This table covers 6 point defects in crystals that contain sulfur. It gives their gap between filled and empty levels and maximum atomic spin moment, calculated with PBEsol. The program was Quantum ESPRESSO.

| crystal | crystal structure | defect | gap between filled and empty levels (eV) | max. spin moment of an atom (μB) |
|---|---|---|---|---|
| FePS3 | – | P-on-Fe antisite, sheet, cell of 30 atoms | 0.00 | 0.08 |
| Cd2SeS | P-4m2 | 12.5% Mn | 0.37 | 4.04 |
| Li2NbAgS4 | P-42m | 6.25% Br | 0.26 | 0.31 |
| Rb2S | Pnma | Rb vacancy (3-fold site), cell of 23 atoms | 0.00 | 0.12 |
| MgSnP2S6 | – | Si-doped, sheet, cell of 30 atoms | 0.00 | 0.05 |
| KCrAs2S7 | C2 | Te-doped, cell of 33 atoms | 0.36 | 2.50 |

In most cases a larger gap between filled and empty levels goes with a larger maximum atomic spin moment. This is a tendency, not a law.